Work function and surface energy of films that contain platinum

Calculations with PBE in VASP provided the work function and surface energy of the 12 films that contain platinum in the table.

```
crystal	crystal structure	film	work function (eV)	surface energy (J/m²)
Fe2NiPt(010)	C2/m	6.7 Å	4.430	2.0
Cu2Pt(11-20)	CdI2 type	4.0 Å	4.825	1.8
VPt3(111)	Cu3Au type	6.8 Å	5.239	1.7
NiCu3Pt2(10-10)	P-3m1	4.7 Å	5.175	1.7
Co2PtSi6(001)	Immm	5.8 Å	4.830	1.7
Pt2Rh(0001)	CdI2 type	6.8 Å	5.605	1.4
CuAuPtRu(110)	Pmm2	4.5 Å	5.182	1.4
TiPtSiGe(010)	Pmc2_1	13.1 Å	4.773	1.3
Al4CuPt(100)	I422	12.3 Å	4.290	1.3
CoPtSi4(11-20)	R-3m	3.9 Å	4.712	1.3
PtSb(10-10)	NiAs type	3.7 Å	5.030	0.6
PdPtF6(11-20)	R-3	13.2 Å	7.939	0.4
```

The data give no indication of a systematic dependence of the work function on the surface energy. Of the crystals in the table, PdPtF6(11-20) has the largest work function (7.939 eV) and Al4CuPt(100) the smallest work function (4.290 eV).